Crystals of space group P4/mmm and their calculated effective electron mass and minimum direct gap

Calculations with PBEsol in SIESTA supply the effective electron mass and minimum direct gap of 11 crystals of space group P4/mmm, and these values make up the table below. The crystal structures used here had previously been relaxed with r2SCAN. The mean atomic mass in the table is not a result of the calculations. It follows directly from the chemical formula.

\begin{tabular}{lrrr}
\hline
crystal & electron mass (mₑ) & mean atomic mass (u) & minimum direct gap (eV) \\
\hline
Ba2ZrSnO6 & 0.389 & 58 & 3.32 \\
LaAl2BiO6 & 0.402 & 50 & 3.21 \\
Sr2ScTaO6 & 0.418 & 50 & 1.42 \\
SrCaZr2O6 & 0.483 & 41 & 3.52 \\
Ba2TiPbO6 & 0.283 & 63 & 1.08 \\
Mg2ZrHfO6 & 0.242 & 41 & 1.10 \\
BaSrZr2O6 & 0.474 & 50 & 3.40 \\
CsKNb2O6 & 0.369 & 45 & 1.35 \\
K2TaSbO6 & 0.218 & 48 & 1.26 \\
Sr2CaHf3O9 & 0.469 & 60 & 3.92 \\
Sr3ZrHf2O9 & 0.495 & 57 & 3.68 \\
\hline
\end{tabular}

The minimum direct gap ranges from 1.08 eV for Ba2TiPbO6 to 3.92 eV for Sr2CaHf3O9. A larger minimum direct gap is generally accompanied by a larger effective electron mass in this table.

One exception is Ba2ZrSnO6. Its minimum direct gap of 3.32 eV exceeds the 1.42 eV of Sr2ScTaO6, while its effective electron mass, at 0.389 mₑ, is smaller than that of Sr2ScTaO6, at 0.418 mₑ. For the 5 crystals that contain strontium, the mean minimum direct gap amounts to 3.19 eV, compared with 1.89 eV for the remainder of the table.